**Lattice parameter a and minimum direct gap across crystals of space group I4/mcm that contain tellurium**

This memo reports lattice parameter a and minimum direct gap for 7 crystals of space group I4/mcm that contain tellurium. All values come from r2SCAN calculations in GPAW.

```
crystal  a (Å)  minimum direct gap (eV)
NaInTe2   8.36                    1.172
LiInTe2   8.18                    1.025
RbInTe2   8.94                    1.738
NaGaTe2   8.24                    0.685
KInTe2    8.71                    1.581
AlTlTe2   8.63                    0.920
CdPbTe2   8.08                    0.620
```

The lattice parameter a ranges from 8.08 Å for CdPbTe2 up to 8.94 Å for RbInTe2. A larger lattice parameter a usually goes with a larger minimum direct gap in this set. One exception is NaGaTe2 compared with LiInTe2. Its lattice parameter a is larger (8.24 Å against 8.18 Å), while its minimum direct gap is smaller (0.685 eV against 1.025 eV). The lattice parameter a increases step by step along LiInTe2 8.18 Å, NaInTe2 8.36 Å, KInTe2 8.71 Å, RbInTe2 8.94 Å, where only one element moves down its group.